We calculated the work function and density of states near the Fermi level of 13 films that contain lead with r2SCAN, using the unnamed code. The results are collected in the table. The calculations used structures that had first been relaxed with PBEsol.

```
crystal	crystal structure	film	work function (eV)	DOS within 0.2 eV of the Fermi level (states/eV per atom)
InPb4Te5(110)	I4/mmm	9.6 Å	4.258	0.20
Si2Ge3Pb(010)	Imm2	6.1 Å	4.965	0.25
SiGe3SnPb2C(010)	Amm2	20.7 Å	4.545	0.28
Ge3Pb(11-20)	P3m1	10.5 Å	4.523	0.29
Mg2Hg3Pb(001)	–	14 Å, Pb at the surface	3.679	0.31
Rh7Si2Pb5(10-10)	–	11 Å, Si at the surface	4.226	0.52
Rh7Ge2Pb5(10-10)	–	11 Å, Ge at the surface	4.154	0.53
RhPb(10-10)	–	11 Å, Pb at the surface	4.101	0.55
Th5Ge2Pb3(11-20)	–	9 Å, Ge at the surface	3.013	0.69
Th5Sn2Pb3(11-20)	–	9 Å, Sn at the surface	3.234	0.71
Ti4HgPbC2(11-20)	P-6m2	7.8 Å	3.630	0.74
ThPb(11-20)	–	9 Å, Pb at the surface	3.200	0.74
Th5In2Pb3(11-20)	–	9 Å, In at the surface	3.165	1.04
```

The highest density of states near the Fermi level in the table belongs to Th5In2Pb3(11-20), at 1.04 states/eV per atom. The lowest belongs to InPb4Te5(110), at 0.20 states/eV per atom. In most cases, the crystals with a larger work function are those with a lower density of states near the Fermi level.

Compare Ti4HgPbC2(11-20) with Th5Ge2Pb3(11-20). The work function of Ti4HgPbC2(11-20) is larger (3.630 eV against 3.013 eV), while its density of states near the Fermi level is higher (0.74 states/eV per atom against 0.69 states/eV per atom), contrary to the tendency. We also find the tendency broken for SiGe3SnPb2C(010) relative to InPb4Te5(110). Even though the work function of SiGe3SnPb2C(010) is larger (4.545 eV, against 4.258 eV for InPb4Te5(110)), the computed density of states near the Fermi level of SiGe3SnPb2C(010), 0.28 states/eV per atom, is higher than the 0.20 states/eV per atom obtained for InPb4Te5(110). The 4 crystals that contain thorium have a mean density of states near the Fermi level of 0.79 states/eV per atom. For the others, the mean is 0.41 states/eV per atom.